Using r2SCAN in VASP 6.6.1, the substitution energy and density of states near the Fermi level were calculated for 8 point defects in crystals that contain carbon, and the results are tabulated below.

```
crystal   crystal structure                      defect  substitution energy (eV)  DOS within 0.4 eV of the Fermi level (states/eV per atom)
Ti3AlC                Pm-3m   P-doped, cell of 35 atoms                      1.72                                                        0.7
Nb3AlCN3               Pmm2   P-doped, cell of 32 atoms                      1.55                                                        0.3
Hf5C2N3                R-3m   S-doped, cell of 30 atoms                      0.63                                                        0.2
Ti5Al2C3               R-3m  Si-doped, cell of 40 atoms                     −0.31                                                        0.3
Zr2InC             P6_3/mmc  Sn-doped, cell of 32 atoms                     −0.42                                                        0.3
Ti10Ga6C              P-31m  Ge-doped, cell of 51 atoms                     −0.72                                                        0.8
TiMoC2                 R-3m   N-doped, cell of 28 atoms                     −1.34                                                        0.3
Nb2C                   Pnma   N-doped, cell of 24 atoms                     −1.35                                                        0.3
```

Of all the entries, P-doped Ti3AlC has the highest substitution energy, at 1.72 eV. The lowest substitution energy, −1.35 eV, is found for N-doped Nb2C. No clear link between the substitution energy and the density of states near the Fermi level appears in these data.

All defects are neutral. Their energies refer to atoms exchanged with the pure elements.